**Computed ionisation energy, electron affinity and band gap for films with (11-20) faces**

The ionisation energy, electron affinity and band gap reported here for 8 films with (11-20) faces are calculated values. I obtained them with PW91, as implemented in SIESTA, and list them in the table. All calculations start from structures that I relaxed previously with PBE.

```
crystal           crystal structure   film  ionisation energy (eV)  electron affinity (eV)  band gap (eV)
BaCuP(11-20)               P6_3/mmc  8.5 Å                     2.6                     2.0           0.52
CaHCl(11-20)               P6_3/mmc  5.8 Å                     4.3                     1.4           2.89
LiO(11-20)                 P6_3/mmc  4.7 Å                     4.4                     2.6           1.83
SiC3(11-20)                     R3m  4.3 Å                     4.6                     4.1           0.48
AlBN2(11-20)                   P3m1  4.3 Å                     5.0                     3.1           1.82
Al2BAs3(11-20)                 P3m1  7.7 Å                     5.1                     4.2           0.93
AlInCdO4(11-20)                 R3m  5.0 Å                     5.6                     4.7           0.86
Li2TaSbO6(11-20)                R-3  5.2 Å                     6.6                     4.1           2.45
```

- At 6.6 eV, the ionisation energy of Li2TaSbO6(11-20) is the highest in the table. The lowest ionisation energy, 2.6 eV, belongs to BaCuP(11-20).
- As a rule, though not without exception, a crystal with a higher ionisation energy also has a larger electron affinity here.
- An exception is Li2TaSbO6(11-20): its ionisation energy of 6.6 eV is higher than that of Al2BAs3(11-20) (5.1 eV), but its electron affinity is smaller, 4.1 eV compared with 4.2 eV.
- Splitting the table, the 3 crystals that contain oxygen average 5.5 eV in ionisation energy, while the others average 4.3 eV.